Below are 8 crystals of space group Pnma with their volume per atom and minimum direct gap. Each value was computed in SIESTA at the LDA level.

| crystal | volume per atom (Å³) | minimum direct gap (eV) |
|---|---|---|
| BiSeCl | 26.4 | 1.6 |
| HfO2 | 9.5 | 3.2 |
| MgGeO3 | 9.2 | 2.9 |
| SbSBr | 24.7 | 1.6 |
| SrCaO2 | 15.0 | 3.1 |
| GeSe | 22.5 | 0.8 |
| BiSCl | 24.3 | 1.6 |
| Li3VO4 | 10.3 | 3.9 |

The minimum direct gap is largest for Li3VO4 and smallest for GeSe. The two values are 3.9 eV and 0.8 eV. A larger minimum direct gap usually goes with a smaller volume per atom in this table. Compare BiSeCl and GeSe. BiSeCl has the larger minimum direct gap, 1.6 eV against 0.8 eV. Its volume per atom, 26.4 Å³, is still larger than the 22.5 Å³ of GeSe. Split the table by whether the crystals contain oxygen. The 4 that do have a mean minimum direct gap of 3.3 eV. The others have 1.4 eV.